# Mean nearest-neighbour distance and density of crystals that contain indium

Calculations with PET-MAD-S 1.6+D3(BJ) in UPET give the mean nearest-neighbour distance and density of the 12 crystals that contain indium shown in the table. Mean atomic masses derive from the formulas, not from the calculations.

| crystal | mean atomic mass (u) | mean nearest-neighbour distance (Å) | density (g/cm³) |
|---|---|---|---|
| Ga5InN6 (R3) | 45.6 | 1.9563 | 6.37 |
| InAlSb2 (F-43m) | 96.3 | 2.7037 | 5.06 |
| GaInO3 (Cmc2_1) | 46.5 | 1.9092 | 6.26 |
| AlGaIn2Sb4 (P-42m) | 101.7 | 2.7030 | 5.36 |
| RbInH8N4 (P4/n) | 18.9 | 1.2282 | 2.74 |
| InSbI6 (R3) | 124.7 | 2.9414 | 5.20 |
| Cs2InAgCl6 (Fm-3m) | 70.1 | 2.7786 | 4.08 |
| Sc2In2P3F3 (C2) | 46.9 | 2.2614 | 3.89 |
| In2Se3 (P6_1) | 93.3 | 2.5801 | 5.40 |
| GaInN2 (Cm) | 53.1 | 2.0050 | 6.66 |
| In4TeSe2S (P3m1) | 97.1 | 2.6655 | 5.40 |
| GaIn3N4 (Pm) | 58.8 | 2.0565 | 6.83 |

Mean nearest-neighbour distance and mean atomic mass tend to rise together, a larger mean nearest-neighbour distance mostly going with a higher mean atomic mass. Cs2InAgCl6 departs from this: its mean nearest-neighbour distance is larger than that of In4TeSe2S (2.7786 Å against 2.6655 Å), yet its mean atomic mass is lower (70.1 u against 97.1 u). The largest mean nearest-neighbour distance, 2.9414 Å, belongs to InSbI6, the smallest, 1.2282 Å, to RbInH8N4.